For 8 crystals of space group I-42m, the band gaps were calculated with PBEsol using GPAW. The results are tabulated below. All structures were taken from prior relaxations with PBE. Unlike the other columns, the mean atomic mass came from the formula rather than from the calculations.

```
crystal	band gap (eV)	mean atomic mass (u)
ZnAg2PbS4	0.00	77
Cu2HgSnSe4	0.00	95
HfAu4S4	0.00	122
GaInTl2Se4	0.56	114
HfAg4S4	0.92	82
HfCu4S4	1.38	62
Mg2ZnCdS4	2.13	44
BaZrAl2O6	2.96	38
```

Down one group of the periodic table, the band gap fell steadily: HfCu4S4 1.38 eV, HfAg4S4 0.92 eV, HfAu4S4 0.00 eV. Crystals with a higher mean atomic mass mostly had a smaller band gap. GaInTl2Se4 and ZnAg2PbS4 went against this tendency. GaInTl2Se4 had the higher mean atomic mass (114 u against 77 u), yet its band gap (0.56 eV) was larger than that of ZnAg2PbS4 (0.00 eV).